This table holds 14 crystals that contain tellurium. Each row gives the volume per atom, formation energy and density, calculated with PBE+D3(BJ) in GPAW.

| crystal | structure | volume per atom (Å³) | formation energy (eV/atom) | density (g/cm³) |
|---|---|---|---|---|
| Mo4Te2SeS5 | Pm | 19.21 | -0.766 | 6.327 |
| Ta2Te2SeS | P3m1 | 22.36 | -0.636 | 9.011 |
| ReMo3Te3S5 | Cm | 19.55 | -0.583 | 7.199 |
| Mo2Te2SeS | P3m1 | 20.97 | -0.522 | 7.364 |
| VPtTe2Se2 | Cm | 21.76 | -0.416 | 8.384 |
| GaInSb2Te2Se4 | Cm | 26.18 | -0.290 | 6.337 |
| InSbTe2Se | Cm | 29.14 | -0.231 | 6.505 |
| InSb3Te4Se2 | Cm | 29.32 | -0.189 | 6.503 |
| TaBiTe4 | Pmn2_1 | 30.48 | -0.158 | 8.174 |
| NaGaTeSe | P6_3mc | 27.26 | -0.156 | 4.557 |
| InPTe2S2 | C2 | 29.12 | -0.140 | 4.420 |
| ReSnTe2S2 | P-6m2 | 22.65 | -0.085 | 7.627 |
| CdAsTe3 | C2/m | 30.71 | 0.015 | 6.165 |
| Bi2Te | P4/nmm | 29.86 | 0.052 | 10.114 |

Compare the formation energy with the density. No clear trend links them in this set. TaBiTe4 and NaGaTeSe match closely in formation energy, at -0.158 eV/atom and -0.156 eV/atom. In density they differ clearly, with 8.174 g/cm³ and 4.557 g/cm³. InPTe2S2 shows the lowest density, 4.420 g/cm³. Bi2Te shows the highest, 10.114 g/cm³. The 4 crystals that contain indium have a mean density of 5.941 g/cm³. The others have a mean of 7.492 g/cm³.